The table lists the lattice parameter a, product of resistivity and mean free path, Drude plasma energy and density of states near the Fermi level of 12 crystals with the cubic Laves structure, calculated with PBEsol in VASP.

\begin{tabular}{lrrrr}
\hline
crystal & a (Å) & resistivity × mean free path (×10⁻¹⁶ Ω m²) & Drude plasma energy (eV) & DOS within 0.2 eV of the Fermi level (states/eV per atom) \\
\hline
Cu2Au & 6.82 & 9.3 & 6.85 & 0.339 \\
MgCu2 & 6.94 & 8.0 & 7.60 & 0.411 \\
CaNi2 & 7.07 & 11.8 & 3.23 & 0.875 \\
LaNi2 & 7.23 & 15.0 & 3.75 & 0.585 \\
LiPt2 & 7.35 & 12.5 & 5.59 & 0.368 \\
YRh2 & 7.44 & 16.5 & 3.60 & 0.556 \\
YIr2 & 7.50 & 25.2 & 2.46 & 0.609 \\
LaRh2 & 7.58 & 18.1 & 3.56 & 0.476 \\
SrIr2 & 7.65 & 13.4 & 3.36 & 1.020 \\
CaAl2 & 7.95 & 11.4 & 5.88 & 0.455 \\
LaAl2 & 8.06 & 15.6 & 3.73 & 0.642 \\
LaMg2 & 8.68 & 15.2 & 3.54 & 0.931 \\
\hline
\end{tabular}

- The density of states near the Fermi level mostly falls as the Drude plasma energy rises: a higher Drude plasma energy tends to come with a lower density of states near the Fermi level.
- Compare LaMg2 and YIr2: the Drude plasma energy is 3.54 eV against 2.46 eV, so higher for LaMg2, but the density of states near the Fermi level of LaMg2, 0.931 states/eV per atom, is higher than the 0.609 states/eV per atom of YIr2.
- LaRh2 and LaMg2 almost match in Drude plasma energy (3.56 eV against 3.54 eV). Their densities of states near the Fermi level, 0.476 states/eV per atom and 0.931 states/eV per atom, do not.
- The highest density of states near the Fermi level belongs to SrIr2 (1.020 states/eV per atom), the lowest to Cu2Au (0.339 states/eV per atom).